The table lists formation energy and lattice parameter a for 14 crystals of space group Pmm2 that contain sulfur, calculated with PBE+D3(BJ) in VASP 6.6.1.

```
crystal    formation energy (eV/atom)  a (Å)
WMoSn2S8                      -0.4305   3.37
ZrGe2SnS8                     -0.5649   3.52
Mo3SnS8                       -0.6645   3.23
NbWTeS3                       -0.8402   3.30
ReMo3S8                       -0.8549   3.13
TaW3S8                        -0.9951   3.19
NbVW2S8                       -1.0018   3.19
TaVW2S8                       -1.0037   3.19
NbWMo2S8                      -1.0264   3.19
ZrWMo2S8                      -1.0313   3.23
TaNbW2S8                      -1.0427   3.22
Nb2ReMoS8                     -1.0458   3.20
Ta2VMoS8                      -1.0557   3.23
TiTa2MoS8                     -1.1107   3.25
```

No clear trend links the formation energy to the lattice parameter a in these crystals. The largest lattice parameter a belongs to ZrGe2SnS8 (3.52 Å), the smallest to ReMo3S8 (3.13 Å). Mean lattice parameter a: 3.37 Å for the 3 crystals that contain tin, 3.21 Å for the rest.